Calculated outward shift of the neighbours, density of states near the Fermi level and maximum shift of a host atom for point defects in crystals that contain ruthenium

We calculate the outward shift of the neighbours, density of states near the Fermi level and maximum shift of a host atom of 8 point defects in crystals that contain ruthenium with PBEsol in the unnamed code and collect the values in the table below.

| crystal | crystal structure | defect | mean outward shift of neighbours (Å) | DOS within 0.4 eV of the Fermi level (states/eV per atom) | max. shift of a host atom (Å) |
|---|---|---|---|---|---|
| Al3Rh2Ru | P4/mmm | Rh-on-Ru antisite, cell of 24 atoms | 0.01 | 0.246 | 0.02 |
| NiRu | R-3m | Ni vacancy, cell of 31 atoms | -0.01 | 1.394 | 0.02 |
| CoRuMo2 | P4/mmm | Ru-on-Co antisite, cell of 32 atoms | 0.03 | 0.920 | 0.04 |
| LiIn2Ru | Heusler | Ru vacancy, cell of 31 atoms | -0.02 | 0.439 | 0.06 |
| Al3NiRu | I4mm | Ru-on-Ni antisite, cell of 25 atoms | 0.00 | 0.311 | 0.06 |
| RuB2 | Pmmn | B vacancy, cell of 23 atoms | -0.08 | 0.208 | 0.10 |
| ZnPdRuPb | P4mm | Pd-on-Zn antisite, cell of 32 atoms | 0.02 | 0.539 | 0.16 |
| RuWO4 | P-42_1m | W vacancy, cell of 23 atoms | 0.21 | 0.336 | 0.32 |

Across these crystals, the density of states near the Fermi level does not follow the maximum shift of a host atom in any clear way.